## Computed electron affinity, band gap and ionisation energy for films with (001) faces

Listed below are the electron affinity, band gap and ionisation energy of 15 films with (001) faces, as calculated in GPAW with RPBE. Structural relaxation had been carried out beforehand with PBEsol, and the resulting structures were used without further change.

| crystal | crystal structure | film | electron affinity (eV) | band gap (eV) | ionisation energy (eV) |
|---|---|---|---|---|---|
| ScAlN2(001) | I4_1/amd | 8.4 Å | 2.24 | 1.390 | 3.6 |
| Na2S(001) | Pnma | 8.3 Å | 1.77 | 1.914 | 3.7 |
| GaN(001) | – | 8 Å, Ga at the surface | 4.03 | 0.493 | 4.5 |
| ZrSO(001) | P2_13 | 11.4 Å | 2.78 | 1.897 | 4.7 |
| GaAlN2(001) | – | 8 Å, Al at the surface | 2.41 | 2.368 | 4.8 |
| HfO2(001) | I4_1/amd | 13.1 Å | 2.07 | 3.664 | 5.7 |
| LiI(001) | rock salt | 8.9 Å | 1.29 | 4.520 | 5.8 |
| ZrO2(001) | P4_2/mnm | 9.7 Å | 2.00 | 3.867 | 5.9 |
| TiO2(001) | – | 9 Å, O at the surface | 3.85 | 2.558 | 6.4 |
| Ti2SeO3(001) | – | 9 Å, Se at the surface | 4.89 | 1.600 | 6.5 |
| Li2PtF6(001) | P4_2/mnm | 18.3 Å | 4.34 | 2.472 | 6.8 |
| GeSnO4(001) | P2_1/c | 4.9 Å | 6.00 | 1.048 | 7.0 |
| Ti2SO3(001) | – | 9 Å, S at the surface | 5.11 | 1.938 | 7.1 |
| MgTa2O6(001) | P4_2/mnm | 18.4 Å | 4.50 | 2.769 | 7.3 |
| GeO2(001) | Pbcn | 9.6 Å | 4.96 | 2.434 | 7.4 |

Of the crystals in the table, GeSnO4(001) has the largest electron affinity (6.00 eV) and LiI(001) the smallest (1.29 eV). Crystals with a higher ionisation energy tend to have a larger electron affinity as well, although the relation is not strict. Compared with GaN(001), ZrO2(001) has the higher ionisation energy (5.9 eV against 4.5 eV) and nevertheless the smaller electron affinity (2.00 eV against 4.03 eV), contrary to the tendency. Another case of this kind concerns LiI(001) and ScAlN2(001). Of the two, LiI(001) has the higher ionisation energy, 5.8 eV as opposed to 3.6 eV, whereas its electron affinity is smaller: 1.29 eV against 2.24 eV for ScAlN2(001).